Electron affinity and surface energy of films that contain titanium

For 9 films that contain titanium, the electron affinity and surface energy were calculated with PBEsol using VASP, and the results are given below.

| crystal | crystal structure | film | electron affinity (eV) | surface energy (J/m²) |
|---|---|---|---|---|
| HfTiSe4(110) | I4_1/amd | 12.5 Å | 5.2 | 0.23 |
| TiSnO4(100) | Pmn2_1 | 4.6 Å | 4.7 | 1.99 |
| Li2TiO3(010) | C2/c | 8.6 Å | 4.3 | 2.09 |
| TiRhAs(110) | half-Heusler | 10.3 Å | 4.2 | 1.94 |
| ZrTiO4(001) | C2/m | 14.5 Å | 4.0 | 0.86 |
| TiRuTe(110) | half-Heusler | 4.3 Å | 4.0 | 1.45 |
| SrTiO3(100) | I4/mcm | 11.0 Å | 3.8 | 1.08 |
| Ca2Ti2MnO8(110) | C2/m | 5.2 Å | 3.7 | 0.96 |
| MgTiO3(0001) | R-3 | 13.9 Å | 2.4 | 1.12 |

From these values, no systematic dependence of the surface energy on the electron affinity can be identified. The electron affinity ranges from 2.4 eV for MgTiO3(0001) to 5.2 eV for HfTiSe4(110).